## Films with (001) faces: surface energy and mean nearest-neighbour distance

For 7 films with (001) faces, I calculated the surface energy and mean nearest-neighbour distance with PET-OMat-S in UPET. The results are in the table below.

| crystal | crystal structure | film | surface energy (J/m²) | mean nearest-neighbour distance (Å) |
|---|---|---|---|---|
| TaW3Si8(001) | C2/m | 11.9 Å | 2.170 | 2.57 |
| ScAg2(001) | I4/mmm | 13.5 Å | 1.199 | 2.93 |
| SrIn2Pt(001) | Cmcm | 4.0 Å | 0.776 | 2.89 |
| MnB(001) | Pnma | 8.1 Å | 3.147 | 1.95 |
| MnP(001) | Pnma | 8.8 Å | 1.863 | 2.28 |
| HfSnSe4(001) | I4_1/a | 13.7 Å | 0.334 | 2.66 |
| Zr2HfN3(001) | Immm | 9.6 Å | 2.130 | 2.20 |

Of the crystals in the table, ScAg2(001) has the largest mean nearest-neighbour distance, at 2.93 Å, and MnB(001) has the smallest mean nearest-neighbour distance, at 1.95 Å. The mean nearest-neighbour distance and the surface energy tend to move in opposite directions: crystals with a larger mean nearest-neighbour distance mostly show a lower surface energy. An exception can be seen in ScAg2(001), whose mean nearest-neighbour distance (2.93 Å) is larger than that of HfSnSe4(001) (2.66 Å), while its surface energy (1.199 J/m²) is higher than that of HfSnSe4(001) (0.334 J/m²).